Table: Debye temperature, Poisson's ratio and volume per atom of crystals of space group Pmm2

Below are 12 crystals of space group Pmm2. For each one, the table gives Debye temperature, Poisson's ratio and volume per atom. The values come from SevenNet-0 calculations in SevenNet.

```
crystal	elastic Debye temperature (K)	Poisson's ratio	volume per atom (Å³)
MnFeCo2Pt4	241	0.365	13.83
NaZn2TlF6	296	0.323	14.17
HfMoN2	471	0.351	10.87
TaNb3Co12	284	0.412	12.07
K2Al2TeSO2	209	0.390	22.82
BaHf2PbO6	393	0.279	14.73
ZnCd2TeSeS	180	0.359	28.44
GaAl3As4	331	0.288	23.57
CoNi2Cu	385	0.360	11.13
PdPtTeSe	134	0.437	24.45
YZrHf2	123	0.440	24.64
Co3Cu3Sn2	255	0.391	13.50
```

- The Debye temperature ranges from 123 K for YZrHf2 to 471 K for HfMoN2.
- As a rule, a higher Debye temperature comes with a lower Poisson's ratio. The rule is not strict.
- TaNb3Co12 and ZnCd2TeSeS are one exception. The Debye temperature of TaNb3Co12 is higher (284 K against 180 K). But its Poisson's ratio is higher (0.412 against 0.359).
- Compare also HfMoN2 with GaAl3As4. The Debye temperature is higher for HfMoN2 (471 K) than for GaAl3As4 (331 K). The Poisson's ratio of HfMoN2 (0.351) is nevertheless higher than that of GaAl3As4 (0.288).
- For the 3 crystals that contain tellurium, the mean Debye temperature comes to 174 K. For all other crystals, it comes to 309 K.